Formation energy and lattice parameter a for a set of crystals of space group P-6m2 that contain mercury

We report the formation energy and lattice parameter a of 7 crystals of space group P-6m2 that contain mercury. The values were obtained from PBE calculations in Quantum ESPRESSO 7.5.

```
crystal      formation energy (eV/atom)   a (Å)
MgZrHg6                          −0.051  6.4873
MgHfHg6                           0.013  6.4769
MgTiHg6                           0.034  6.4615
MgVHg6                            0.149  6.2879
Ni2HgPb                           0.077  5.3265
Cd2Ni6HgPb3                       0.048  5.3052
HgSbTe2                           0.091  5.1561
```

A larger lattice parameter a generally goes with a lower formation energy, although not in every case. The tendency does not hold for MgVHg6 and Cd2Ni6HgPb3. Although MgVHg6 has a larger lattice parameter a, 6.2879 Å compared with 5.3052 Å, its formation energy of 0.149 eV/atom is higher than the 0.048 eV/atom of Cd2Ni6HgPb3.